Mean nearest-neighbour distance, maximum atomic spin moment and density across crystals of space group Pnma

In this section we look at 12 crystals of space group Pnma, whose mean nearest-neighbour distance, maximum atomic spin moment and density were calculated with PBE in VASP and are given in the table below.

```
crystal  mean nearest-neighbour distance (Å)  max. spin moment of an atom (μB)  density (g/cm³)
Co2Ge                                 2.3740                               0.8             9.08
FeAs                                  2.3361                               1.1             8.02
Co2Si                                 2.3036                               0.4             7.61
NbCrP                                 2.4175                               1.4             7.15
MnB                                   1.9825                               1.9             6.55
VCoSi                                 2.3336                               0.0             6.34
CoSi                                  2.2800                               0.3             6.21
MnP                                   2.2620                               1.5             5.97
TiCoSi                                2.3933                               0.0             5.73
TiNiSi                                2.4009                               0.0             5.64
CrHO2                                 1.3966                               2.7             4.24
LiCoPO4                               1.6858                               2.6             3.76
```

In the table, NbCrP has the largest mean nearest-neighbour distance and CrHO2 the smallest, with values of 2.4175 Å and 1.3966 Å respectively. On the whole, crystals with a larger maximum atomic spin moment tend to have a smaller mean nearest-neighbour distance, although the trend is not without exceptions.

Looking closely, NbCrP and VCoSi do not fit the pattern. The maximum atomic spin moment is 1.4 μB for NbCrP and 0.0 μB for VCoSi, while the mean nearest-neighbour distance is 2.4175 Å for NbCrP and 2.3336 Å for VCoSi, so the mean nearest-neighbour distance of NbCrP is larger. Another case of this kind is FeAs set beside CoSi: the maximum atomic spin moment of FeAs is larger (1.1 μB versus 0.3 μB), whereas its mean nearest-neighbour distance is larger, 2.3361 Å against 2.2800 Å for CoSi.